Here we collect 10 point defects in crystals that contain oxygen. For each, the maximum gap near the Fermi level and maximum atomic spin moment were calculated with HSEsol, using the unnamed code. The crystal structures were not relaxed with the same method. That step had already been done with PBE.

| crystal | crystal structure | defect | max. gap near the Fermi level (eV) | max. spin moment of an atom (μB) |
|---|---|---|---|---|
| MnAl2O4 | spinel | Ga-doped, cell of 28 atoms | 4.063 | 4.03 |
| SiO2 | P6_322 | As-doped, cell of 36 atoms | 2.822 | 0.32 |
| Y2O3 | C2/m | P-doped, cell of 30 atoms | 2.532 | 0.47 |
| ScInO3 | R32 | In vacancy, cell of 39 atoms | 2.447 | 0.66 |
| MnO | R-3m | O interstitial, +4.5% biaxial strain in the (0001) plane, cell of 33 atoms | 2.342 | 4.17 |
| Sr2VGaO6 | Fm-3m | F-doped, cell of 40 atoms | 2.263 | 0.29 |
| SrMn2O4 | I4_1/a | O vacancy (site 2 of 2), cell of 27 atoms | 2.025 | 3.62 |
| Na2FeO4 | Cmcm | O vacancy (4-fold site), cell of 27 atoms | 2.018 | 1.62 |
| Mg3Zn2O5 | R-3m | Cu-doped, cell of 40 atoms | 1.790 | 0.63 |
| Si3GeO8 | Immm | Fe-doped, cell of 36 atoms | 1.751 | 1.72 |

Among these crystals, Ga-doped MnAl2O4 has the largest maximum gap near the Fermi level, at 4.063 eV, and Fe-doped Si3GeO8 the smallest maximum gap near the Fermi level, at 1.751 eV. Knowing the maximum atomic spin moment of a crystal here tells us little about its maximum gap near the Fermi level. Averaged over the 3 crystals that contain manganese, the maximum gap near the Fermi level is 2.810 eV, compared with 2.232 eV for the remaining crystals.